Calculated change in volume per atom, substitution energy and distance to the site's neighbours of germanium-doped crystals

For 13 germanium-doped crystals, we calculated the change in volume per atom, substitution energy and distance to the site's neighbours with SevenNet-l3i5+D3(BJ), using SevenNet 0.13.0, and collect the results in the following table.

```
crystal      crystal structure                                                                defect  change in volume (%)  substitution energy (eV)  mean distance to neighbours (Å)
AlGaSbP                    R3m                                            Ge-doped, cell of 28 atoms                  1.25                      1.02                            2.480
BaAl2Si2O8                 P-3                                            Ge-doped, cell of 39 atoms                  1.14                      3.67                            1.751
AlInO3                P6_3/mmc                                            Ge-doped, cell of 30 atoms                  1.00                      4.52                            1.897
AlN                   wurtzite  Ge-doped, +2.4% biaxial strain in the (0001) plane, cell of 72 atoms                  0.64                      2.87                            1.913
Al4In3As4P3                R3m                                            Ge-doped, cell of 56 atoms                  0.59                      1.12                            2.545
GaInAsP                    R3m                                            Ge-doped, cell of 32 atoms                  0.29                      0.79                            2.455
Ga2In2Se3S                P3m1                                            Ge-doped, cell of 32 atoms                  0.27                      0.77                            2.585
Al2B3N5                     Cm                                            Ge-doped, cell of 30 atoms                  0.04                      2.85                            1.849
Ga4Se3S                   P3m1                                            Ge-doped, cell of 32 atoms                 −0.30                      0.54                            2.469
LiInI2Br2                 P2/m                                            Ge-doped, cell of 24 atoms                 −0.53                      1.11                            2.866
Zn2CuAs2O8                 P-1                                            Ge-doped, cell of 26 atoms                 −1.11                     −0.01                            1.777
SnSe2                CdI2 type                                            Ge-doped, cell of 27 atoms                 −1.13                      0.69                            2.608
SbSI                      Pnma                                            Ge-doped, cell of 24 atoms                 −1.35                      0.33                            2.511
```

The change in volume per atom ranges from −1.35 % for Ge-doped SbSI to 1.25 % for Ge-doped AlGaSbP. In most cases, a higher substitution energy goes together with a larger change in volume per atom. Ge-doped AlN is an exception to this trend: its substitution energy is higher than that of Ge-doped AlGaSbP (2.87 eV against 1.02 eV), yet its change in volume per atom is smaller (0.64 % against 1.25 %). If the table is split into the 6 crystals that contain aluminium and the others, the mean change in volume per atom is 0.78 % for the first group and −0.55 % for the second. The substitution energy hardly distinguishes Ge-doped Al4In3As4P3 (1.12 eV) from Ge-doped LiInI2Br2 (1.11 eV), but the change in volume per atom does: 0.59 % against −0.53 %. The energies listed are for neutral defects, where atoms are exchanged with the pure elements.